# Volumes per atom for a set of crystals of space group R-3m

For 13 crystals of space group R-3m, the table gives volumes per atom as calculated with PBE in VASP. The mean atomic mass follows directly from each formula.

| crystal | mean atomic mass (u) | volume per atom (Å³) |
|---|---|---|
| Cd2Sn | 114.5 | 25.1 |
| Zn2O | 48.9 | 13.5 |
| GaGe | 71.2 | 19.7 |
| PdB3 | 34.7 | 9.1 |
| TaAl2F | 63.5 | 15.8 |
| Mg2Te3O | 74.6 | 31.1 |
| Al4Ga3 | 45.3 | 17.5 |
| MgSn2N2 | 57.9 | 26.5 |
| Zr3S2 | 67.6 | 19.4 |
| K2SiSb3 | 78.6 | 29.6 |
| Cu3Sn2 | 85.6 | 24.2 |
| InB | 62.8 | 15.7 |
| ZrH | 46.1 | 12.1 |

Mg2Te3O has the largest volume per atom, 31.1 Å³, and PdB3 the smallest, 9.1 Å³. Mean atomic mass and volume per atom tend to rise together, with a higher mean atomic mass mostly paired with a larger volume per atom. One exception is Cd2Sn. Its mean atomic mass is higher than that of Mg2Te3O, 114.5 u against 74.6 u, but its volume per atom is smaller, 25.1 Å³ against 31.1 Å³.